# Calculated elastic constant C13, longitudinal speed of sound and elastic constant C33 for crystals of space group R-3m that contain selenium

For 11 crystals of space group R-3m that contain selenium I calculated the elastic constant C13, longitudinal speed of sound and elastic constant C33 with LDA in CP2K 2026.2. The results are in the table that follows.

```
crystal,C13 (GPa),longitudinal speed of sound (km/s),C33 (GPa)
GeBi2Te2Se2,47.7,3.2,73.56
GeSb2Te2Se2,49.0,3.9,83.12
CdPbSe2,52.0,3.6,93.20
ZnGeSe2,56.3,4.4,115.72
Ge2SeS,47.9,5.2,120.31
Pb2SeS,47.7,3.6,89.99
SnSb2Te2Se2,48.8,3.6,76.60
GeBi2Se4,52.5,3.2,78.11
Cd2SeS,60.3,4.4,121.78
ZnPbSe2,55.0,3.7,109.93
Hg2SeS,68.2,3.4,113.21
```

Crystals with a higher longitudinal speed of sound tend to have a higher elastic constant C33 as well, though not in every case. An example against the trend: GeSb2Te2Se2 has a higher longitudinal speed of sound than Hg2SeS, 3.9 km/s compared with 3.4 km/s, and still a lower elastic constant C33, 83.12 GPa compared with 113.21 GPa.